In this experiment the maximum atomic spin moment and elastic constant C44 of 8 crystals of two elements were computed with rev-vdW-DF2, and VASP was used for all runs. The table collects the results.

| crystal | structure | max. spin moment of an atom (μB) | C44 (GPa) |
|---|---|---|---|
| NiO | P4/nmm | 0.1 | 0 |
| MnCl2 | R-3m | 4.4 | 6 |
| NiBr2 | R-3m | 1.3 | 6 |
| MnBr2 | CdI2 type | 4.4 | 6 |
| CoI2 | CdI2 type | 0.9 | 7 |
| CoCl2 | CdI2 type | 2.5 | 7 |
| NiPd3 | Cu3Au type | 0.8 | 86 |
| MnPt3 | Cu3Au type | 3.7 | 119 |

The elastic constant C44 spans from 0 GPa for NiO to 119 GPa for MnPt3. The elastic constant C44 and the maximum atomic spin moment show no clear relation in this table.